Band gap, mean nearest-neighbour distance and ionisation energy for films that contain sulfur

For 17 films that contain sulfur, the table gives the band gap, mean nearest-neighbour distance and ionisation energy, as calculated with PBE in GPAW.

```
crystal	crystal structure	film	band gap (eV)	mean nearest-neighbour distance (Å)	ionisation energy (eV)
SiS2(110)	I-42d	13.4 Å	2.5	2.115	6.774
GaInS3(11-20)	R3c	6.4 Å	1.2	2.355	6.270
MgZn2CdS4(11-20)	P3m1	6.0 Å	2.5	2.341	6.125
ZnS(110)	zinc blende	9.6 Å	2.3	2.310	6.067
AlGaS3(100)	C2/m	7.6 Å	1.3	2.319	6.029
Zn4SeS3(010)	Cm	5.9 Å	2.3	2.316	5.947
Zn2CdSe2S(010)	Cm	4.1 Å	2.3	2.360	5.891
Cd2SeS(11-20)	R3m	4.3 Å	2.0	2.511	5.885
ZnCd2SeS2(11-20)	P3m1	8.3 Å	1.7	2.438	5.880
ZnCd2S3(100)	I-4m2	6.1 Å	1.8	2.421	5.859
ScInS3(010)	Cm	5.7 Å	1.3	2.440	5.847
Zn3Se2S(10-10)	P6_3mc	3.4 Å	2.3	2.339	5.732
Ge4Se5S3(100)	C2	10.2 Å	1.3	2.315	5.650
CdHgTeS(11-20)	R3m	8.9 Å	1.1	2.608	5.397
BaS2(010)	C2/c	4.8 Å	1.9	2.433	5.209
RbYS2(11-20)	R-3m	8.2 Å	2.5	2.810	4.488
SrS(110)	rock salt	12.7 Å	2.2	2.936	4.146
```

The mean nearest-neighbour distance tends to be smaller where the ionisation energy is higher. Counterexample: Zn2CdSe2S(010) and Ge4Se5S3(100). Ionisation energy: 5.891 eV and 5.650 eV. Mean nearest-neighbour distance: 2.360 Å and 2.315 Å. So Zn2CdSe2S(010) has the higher ionisation energy and yet the larger mean nearest-neighbour distance. Mean nearest-neighbour distance: maximum 2.936 Å (SrS(110)), minimum 2.115 Å (SiS2(110)).